### Computed maximum zone-centre phonon frequency without LO shift and minimum direct gap of crystals of two elements

Below are 10 crystals of two elements. For each, the maximum zone-centre phonon frequency without LO shift and minimum direct gap were calculated with PBEsol+U, using the unnamed plane-wave code.

| crystal | structure | max. phonon at Γ, no LO shift (cm⁻¹) | minimum direct gap (eV) |
|---|---|---|---|
| SnO2 | rutile | 732.98 | 0.92 |
| SnO2 | P4_2/mnm | 733.18 | 0.92 |
| ZnTe | zinc blende | 181.97 | 1.30 |
| GeO2 | P4_2/mnm | 816.98 | 1.57 |
| GeO2 | rutile | 816.98 | 1.57 |
| TiO2 | P4_2/mnm | 792.39 | 2.32 |
| TiO2 | rutile | 792.43 | 2.32 |
| HfO2 | P4_2/mnm | 787.28 | 3.89 |
| SiO2 | rutile | 924.51 | 5.35 |
| SiO2 | P4_2/mnm | 924.61 | 5.35 |

On the whole, the maximum zone-centre phonon frequency without LO shift is higher where the minimum direct gap is larger. This is a tendency, not a law. Not every pair follows this. HfO2 has a minimum direct gap of 3.89 eV, and GeO2 (P4_2/mnm) one of 1.57 eV. The maximum zone-centre phonon frequency without LO shift of HfO2 is lower, however, at 787.28 cm⁻¹ compared with 816.98 cm⁻¹. A single element changes in the series SiO2 (rutile) 5.35 eV, GeO2 (rutile) 1.57 eV, SnO2 (rutile) 0.92 eV, each time to the one below it. The minimum direct gap goes down each time.